We ran MACE-MPA-0 calculations in MACE for 10 crystals of three elements, and the table shows the resulting volume per atom and density. The mean atomic mass is not a calculated result. It follows directly from the formula.

<table>
<tr><th>crystal</th><th>volume per atom (Å³)</th><th>mean atomic mass (u)</th><th>density (g/cm³)</th></tr>
<tr><td>InCd2P (Cmcm)</td><td>25.95</td><td>93</td><td>5.929</td></tr>
<tr><td>TaNbO5 (Pmc2_1)</td><td>17.57</td><td>51</td><td>4.776</td></tr>
<tr><td>Hf2SiC (R-3m)</td><td>15.58</td><td>99</td><td>10.578</td></tr>
<tr><td>Ti2Al3Cu (Cm)</td><td>15.28</td><td>40</td><td>4.351</td></tr>
<tr><td>Cd3HgO4 (Pm-3m)</td><td>14.01</td><td>75</td><td>8.916</td></tr>
<tr><td>CoNi4Si10 (Immm)</td><td>13.32</td><td>38</td><td>4.774</td></tr>
<tr><td>NbGaO4 (C2/m)</td><td>13.01</td><td>38</td><td>4.819</td></tr>
<tr><td>MgZn2O3 (I-4m2)</td><td>12.35</td><td>34</td><td>4.550</td></tr>
<tr><td>TiCrO4 (Pmn2_1)</td><td>11.25</td><td>27</td><td>4.030</td></tr>
<tr><td>Co3Ni5B4 (Amm2)</td><td>8.76</td><td>43</td><td>8.111</td></tr>
</table>

The largest volume per atom in this set belongs to InCd2P (25.95 Å³). The smallest belongs to Co3Ni5B4 (8.76 Å³). As a rule of thumb for this set, the higher the mean atomic mass, the larger the volume per atom, with some exceptions. One exception is Co3Ni5B4. Its mean atomic mass is higher than that of CoNi4Si10 (43 u against 38 u), yet its volume per atom is smaller (8.76 Å³ against 13.32 Å³).